## Calculated mean nearest-neighbour distance, minimum optical phonon frequency and lattice parameter c for crystals with the hcp structure

In this exercise we look at 6 crystals with the hcp structure. For each one, the mean nearest-neighbour distance, minimum optical phonon frequency and lattice parameter c were calculated with vdW-DF-C09, using SIESTA.

```
crystal,mean nearest-neighbour distance (Å),min. optical phonon at Γ (cm⁻¹),c (Å)
Tl,3.40,32.3,5.45
Mg,3.17,145.1,5.17
Re,2.74,111.6,4.45
Cd,2.99,46.7,5.19
Ag,2.88,78.1,4.71
Ti,2.84,126.7,4.59
```

Of all the crystals listed, Tl has the largest mean nearest-neighbour distance, 3.40 Å, while Re has the smallest, 2.74 Å. Now compare mean nearest-neighbour distance with lattice parameter c. On the whole, the crystals with a larger mean nearest-neighbour distance are also the ones whose lattice parameter c is larger. An exception appears with Mg and Cd. Although Mg has the larger mean nearest-neighbour distance (3.17 Å against 2.99 Å), its lattice parameter c of 5.17 Å is smaller than the 5.19 Å of Cd.